Calculations with PBE in CP2K provided the electron affinity, ionisation energy and surface energy of the 10 films that contain silicon in the table.

```
crystal           crystal structure    film  electron affinity (eV)  ionisation energy (eV)  surface energy (J/m²)
SrSiN2(010)                  P2_1/c   3.6 Å                    1.53                   3.022                   1.27
Si9Pb(11-20)                    R3m   5.9 Å                    4.03                   4.157                   1.01
SiGeSn3C3(11-20)                R3m   3.6 Å                    4.29                   4.311                   0.41
SiGe6C(11-20)                  P3m1   7.7 Å                    4.42                   4.439                   0.70
MgSiN2(100)                  Pna2_1  10.6 Å                    2.73                   4.834                   1.94
Si2GeC(010)                      Cm   8.6 Å                    4.90                   5.006                   0.95
Si3N4(0001)                  P6_3/m   4.4 Å                    4.67                   6.037                   2.84
NbSi2BiO8(100)                I-4m2  10.3 Å                    4.98                   6.785                   0.38
TiSiO4(100)                    Cmmm   9.5 Å                    7.03                   7.574                   0.77
SiO2(0001)                   P3_221  18.4 Å                    4.76                   8.375                   2.24
```

Crystals with a higher ionisation energy tend to have a larger electron affinity, although not without exception. An exception is MgSiN2(100): its ionisation energy is higher than that of SiGeSn3C3(11-20) (4.834 eV against 4.311 eV), yet its electron affinity is smaller (2.73 eV against 4.29 eV). With 8.375 eV, the ionisation energy of SiO2(0001) is the highest in the set. With 3.022 eV, that of SrSiN2(010) is the lowest.